Crystals that contain cadmium: elastic constant C33 and elastic constant C11

Each row is one of 11 crystals that contain cadmium. The columns give the elastic constant C33 and elastic constant C11. These are calculated values, obtained with MACE-MPA-0+D3(BJ) in MACE.

```
crystal              C33 (GPa)  C11 (GPa)
Mg2Cd4Te3Se3 (P3m1)         63         59
CdPb3O4 (P4mm)              24         61
CdHgSeS (P3m1)              81         64
Mg3Cd3Se5S (P3m1)           75         67
InTl3CdAs4Se (R3m)          73         72
MgZn3CdSe5 (R3m)           100         88
MgZnCdO3 (P3m1)            207        158
Mg3Zn4CdO8 (P3m1)          173        180
In2CdSnO6 (P-3m1)          220        181
Zn2Ga2CdO6 (R3m)           269        190
Al2CdSiO6 (P-3m1)          118        263
```

The highest elastic constant C11 belongs to Al2CdSiO6 (263 GPa). The lowest elastic constant C11 belongs to Mg2Cd4Te3Se3 (59 GPa). In most cases, the elastic constant C11 is higher where the elastic constant C33 is higher. This is a tendency, not a rule. Compare CdHgSeS and InTl3CdAs4Se. CdHgSeS has the higher elastic constant C33, 81 GPa against 73 GPa. But its elastic constant C11 is lower, 64 GPa against 72 GPa. This also happens for MgZnCdO3 and Al2CdSiO6. MgZnCdO3 has a higher elastic constant C33 than Al2CdSiO6 (207 GPa vs. 118 GPa). Its elastic constant C11 is still lower than that of Al2CdSiO6 (158 GPa vs. 263 GPa). Mean elastic constant C11: 70 GPa for the 5 crystals that contain selenium, 172 GPa for the others.